Results for crystals of space group P-3m1: bulk modulus, Poisson's ratio, Debye temperature and volume per atom

Here we collect 13 crystals of space group P-3m1 and their bulk modulus, Poisson's ratio, Debye temperature and volume per atom. Every value was calculated with SevenNet-l3i5, using SevenNet 0.13.0.

| crystal | bulk modulus (GPa) | Poisson's ratio | elastic Debye temperature (K) | volume per atom (Å³) |
|---|---|---|---|---|
| LiTi2O3 | 134.14 | 0.34 | 521.52 | 9.488 |
| HfTiVN3 | 269.75 | 0.34 | 521.11 | 9.991 |
| Ti2NbN3 | 282.94 | 0.32 | 660.57 | 10.074 |
| TiAl4C4 | 168.17 | 0.23 | 843.23 | 11.292 |
| TaMoC2 | 262.46 | 0.30 | 493.95 | 11.353 |
| BaSr2Ti3O9 | 164.35 | 0.25 | 614.53 | 12.561 |
| Ti3Nb3Al2C4 | 180.09 | 0.29 | 560.75 | 13.223 |
| W2MoO9 | 212.68 | 0.28 | 595.01 | 14.364 |
| ZrAlWC | 105.24 | 0.28 | 336.21 | 15.453 |
| ZnCoTe2 | 65.85 | 0.34 | 215.11 | 20.138 |
| In3CuAu2 | 67.42 | 0.42 | 128.76 | 22.021 |
| In3Te2S | 43.41 | 0.34 | 175.75 | 28.041 |
| Pb3Te2S | 41.33 | 0.28 | 170.72 | 32.463 |

Pb3Te2S comes out with the largest volume per atom, at 32.463 Å³, while LiTi2O3 has the smallest volume per atom, at 9.488 Å³. There is a rough trend that the bulk modulus is lower where the volume per atom is larger. TaMoC2 and LiTi2O3 do not follow this. The volume per atom of TaMoC2 is larger (11.353 Å³ versus 9.488 Å³), but its bulk modulus of 262.46 GPa is higher than the 134.14 GPa of LiTi2O3. If we split the table, the 3 crystals that contain tellurium average 26.881 Å³ in volume per atom, and the remaining ones 12.982 Å³. A word of caution: some of these crystals exist only on paper, and calculations of this kind can't tell us which ones can be made.